**Calculated net spin moment per atom, band gap and volume per atom of crystals that contain tellurium**

Below are the net spin moment per atom, band gap and volume per atom of 11 crystals that contain tellurium. These were computed, not measured. We used r2SCAN as run in the unnamed code. The mean atomic mass was not a result of the calculations. It followed from the formula.

| crystal | structure | net moment per atom (μB) | mean atomic mass (u) | band gap (eV) | volume per atom (Å³) |
|---|---|---|---|---|---|
| Ni3TeO6 | R3 | 0.600 | 39.97 | 1.45 | 10.343 |
| SrMnTeO6 | P312 | 0.333 | 40.68 | 2.30 | 13.450 |
| Sr2NiTeO6 | I4/m | 0.200 | 45.75 | 1.80 | 12.367 |
| Cu2Ag2TeO6 | C2/m | 0.000 | 51.49 | 1.11 | 13.725 |
| MnTe | NiAs type | 0.000 | 91.27 | 0.83 | 24.474 |
| MnCuAgSiTe4 | I-4 | 0.625 | 95.60 | 0.50 | 28.890 |
| Cr2FeTe4 | spinel | 0.319 | 95.75 | 0.00 | 26.122 |
| Mn2GaAgTe4 | I-42m | 1.250 | 99.73 | 0.35 | 31.323 |
| MnGaInTe4 | I-4 | 0.714 | 107.13 | 0.93 | 33.426 |
| MnCd3Te4 | P-43m | 0.625 | 112.82 | 1.13 | 34.328 |
| Eu3Te2S | P-3m1 | 3.500 | 123.86 | 0.00 | 31.672 |

Net spin moment per atom and volume per atom tended to rise together. A larger net spin moment per atom usually came with a larger volume per atom. Compare Ni3TeO6 with MnTe. The net spin moment per atom of Ni3TeO6 was 0.600 μB, that of MnTe was 0.000 μB. The volume per atom came to 10.343 Å³ and 24.474 Å³. So the volume per atom of Ni3TeO6 was smaller, against the tendency.